### Computed Debye temperature and bulk modulus, crystals of space group P3m1

Below are the Debye temperature and bulk modulus for 7 crystals of space group P3m1. All values are my own calculations, done with EAM in LAMMPS.

| crystal | elastic Debye temperature (K) | bulk modulus (GPa) |
|---|---|---|
| Co3Ni2Pd | 382.62 | 174.45 |
| CoNiPd2 | 318.88 | 166.54 |
| Ni2CuPt | 295.53 | 156.28 |
| FeCoPd | 335.92 | 165.27 |
| Co10NiCu | 410.63 | 178.12 |
| Co3Ni2Pd5 | 321.47 | 169.32 |
| CoCuAg | 285.71 | 133.58 |

Co10NiCu has the highest bulk modulus in the table, 178.12 GPa, and CoCuAg has the lowest bulk modulus, 133.58 GPa. As a rule in this table, a higher bulk modulus goes together with a higher Debye temperature. One pair that does not fit is CoNiPd2 (bulk modulus 166.54 GPa, Debye temperature 318.88 K) and FeCoPd (bulk modulus 165.27 GPa, Debye temperature 335.92 K). The bulk modulus of CoNiPd2 is higher, and still its Debye temperature is lower.